Germanium-doped crystals: maximum gap near the Fermi level, change in volume per atom and distance to the site's neighbours

The data set covers 8 germanium-doped crystals. For each of them the table gives the maximum gap near the Fermi level, change in volume per atom and distance to the site's neighbours, calculated with PBE+D3(BJ) in GPAW.

```
crystal      crystal structure                                                                 defect  max. gap near the Fermi level (eV)  change in volume (%)  mean distance to neighbours (Å)
Al4Se3S                   P3m1                                             Ge-doped, cell of 32 atoms                               0.742                -1.202                           2.4991
GaAlP2                     R3m   Ge-doped, +4.5% biaxial strain in the (0001) plane, cell of 28 atoms                               0.692                -0.028                           2.4832
AlAsSe2S2                  P-4                                             Ge-doped, cell of 24 atoms                               1.060                -2.022                           2.3206
PbBi2Sb2Te7               P3m1                                             Ge-doped, cell of 36 atoms                               0.220                -0.788                           3.0604
Bi2Sb2Te5S                  Cm                                             Ge-doped, cell of 30 atoms                               0.240                -1.457                           2.9812
GaS                   P6_3/mmc  Ge-doped, −2.25% biaxial strain in the (0001) plane, cell of 32 atoms                               0.979                 0.000                           2.4204
SbAsF6                      Pm                                             Ge-doped, cell of 32 atoms                               2.861                -1.621                           1.8113
GaSe                    P6_3mc                                             Ge-doped, cell of 48 atoms                               0.454                 0.256                           2.5507
```

I find the largest distance to the site's neighbours for Ge-doped PbBi2Sb2Te7 (3.0604 Å) and the smallest distance to the site's neighbours for Ge-doped SbAsF6 (1.8113 Å). As a rule, the maximum gap near the Fermi level is smaller where the distance to the site's neighbours is larger, though not in every case. Compare Ge-doped Al4Se3S with Ge-doped GaAlP2. With 2.4991 Å against 2.4832 Å, Ge-doped Al4Se3S has a larger distance to the site's neighbours, yet its maximum gap near the Fermi level of 0.742 eV is larger than the 0.692 eV of Ge-doped GaAlP2.